**Calculated minimum direct gap and formation energy of crystals that contain magnesium**

We calculated the minimum direct gap and formation energy of 7 crystals that contain magnesium with PBE+D3 in SIESTA. The results are collected in the table. The mean atomic mass is derived from the composition and does not depend on the calculations. Not all of these crystals are necessarily accessible in practice. The calculations do not address this, and some structures are purely hypothetical.

| crystal | structure | minimum direct gap (eV) | mean atomic mass (u) | formation energy (eV/atom) |
|---|---|---|---|---|
| MgZnCd2Te4 | P222_1 | 1.3 | 103.11 | -0.458 |
| Mg5ZnSe6 | P4/mmm | 1.1 | 55.06 | -1.213 |
| MgZnCd2Se4 | P222_1 | 1.3 | 78.80 | -0.776 |
| Mg3Cd4Te6Se | Cm | 1.3 | 97.65 | -0.601 |
| CaMgF4 | Cmcm | 5.8 | 23.40 | -3.801 |
| Mg2CdHg2S5 | I-4m2 | 1.1 | 72.25 | -0.906 |
| MgCl2 | CdI2 type | 5.5 | 31.74 | -2.039 |

In this set, CaMgF4 has the lowest formation energy, -3.801 eV/atom, and MgZnCd2Te4 the highest, -0.458 eV/atom. The ranking by formation energy and the ranking by mean atomic mass are identical for all crystals in the table. Crystals that contain cadmium, 4 in this table, reach a mean formation energy of -0.685 eV/atom. The remaining crystals have a mean of -2.351 eV/atom.